For 8 crystals of space group P4/mmm, the elastic constant C44, elastic constant C11, shear modulus and mean nearest-neighbour distance were calculated with PET-OMat-S, using UPET 0.3.1. The values are given in the table below.

| crystal | C44 (GPa) | C11 (GPa) | shear modulus (GPa) | mean nearest-neighbour distance (Å) |
|---|---|---|---|---|
| TaCrC2 | 122 | 445.1 | 157 | 2.16 |
| Fe6GeSnC2 | 90 | 386.2 | 109 | 2.04 |
| MnRu3 | 173 | 345.9 | 136 | 2.62 |
| Al3Co2Ir | 129 | 297.0 | 109 | 2.50 |
| MnFe2Pt9 | 103 | 268.2 | 79 | 2.75 |
| Fe5Pd3Rh2 | 98 | 242.8 | 67 | 2.65 |
| FeCo6Sb | 102 | 180.9 | 72 | 2.49 |
| CsNaAu2 | 7 | 24.6 | 9 | 3.21 |

As a rule, the crystals with the higher elastic constant C11 are also those with the higher shear modulus. Fe6GeSnC2 and MnRu3 run against this tendency. Although Fe6GeSnC2 has the higher elastic constant C11 (386.2 GPa, compared with 345.9 GPa for MnRu3), its shear modulus of 109 GPa is lower than the 136 GPa of MnRu3. The lowest elastic constant C11 is obtained for CsNaAu2, with 24.6 GPa, and the highest for TaCrC2, with 445.1 GPa.